The table below lists the longitudinal speed of sound, transverse speed of sound and lattice parameter a of 6 crystals of space group R-3m, all calculated with PBEsol in the unnamed plane-wave code.

```
crystal	longitudinal speed of sound (km/s)	transverse speed of sound (km/s)	a (Å)
KDyTe2	2.99	1.68	4.418
KGdTe2	3.11	1.79	4.461
KLuTe2	3.12	1.82	4.349
AmRbO2F2	3.63	1.96	4.230
CeSnO4	6.15	2.94	3.693
ZnBe6Ni	7.64	4.35	3.666
```

Of all the crystals in the table, ZnBe6Ni has the highest longitudinal speed of sound, 7.64 km/s, and KDyTe2 the lowest, 2.99 km/s. Here the longitudinal speed of sound and the transverse speed of sound put the crystals in one and the same order, without exception. Taking the 3 crystals that contain potassium as one group, we find a mean longitudinal speed of sound of 3.07 km/s, and for all other crystals 5.81 km/s.